The table below lists 13 crystals of space group Cm with their density and volume per atom. All of these values come from PBE calculations run in GPAW.

| crystal | density (g/cm³) | volume per atom (Å³) |
|---|---|---|
| Ge2Bi2Te4S | 6.36 | 32.10 |
| Si5GeSn4 | 4.34 | 26.33 |
| Hf3Nb3C5 | 10.18 | 12.96 |
| Si4Ge7Sn | 4.34 | 23.56 |
| VW2Si5Ge | 8.48 | 13.74 |
| W3Si5Ge | 10.08 | 13.99 |
| Nb3AsP2 | 6.96 | 16.53 |
| Ge11C | 5.14 | 21.83 |
| Si3Ge13 | 4.60 | 23.23 |
| CuAgGeSe3 | 5.45 | 24.42 |
| InCd2SbS4Br2 | 4.46 | 27.92 |
| TiTa5N3 | 13.82 | 13.28 |
| Ge2SnTe3 | 5.96 | 30.06 |

Roughly speaking, the crystals with the higher density are the ones with the smaller volume per atom, though there are exceptions. One pair that breaks the pattern is Ge2Bi2Te4S and Si4Ge7Sn. The density of Ge2Bi2Te4S is 6.36 g/cm³ and that of Si4Ge7Sn is 4.34 g/cm³, yet the volume per atom of Ge2Bi2Te4S, 32.10 Å³, is larger than the 23.56 Å³ of Si4Ge7Sn. You might expect Ge2Bi2Te4S to be less dense than Si4Ge7Sn, given its larger volume per atom. But its atoms are heavier on average, 122.9 u compared with 61.6 u, and since density is mean atomic mass over volume per atom, this decides it.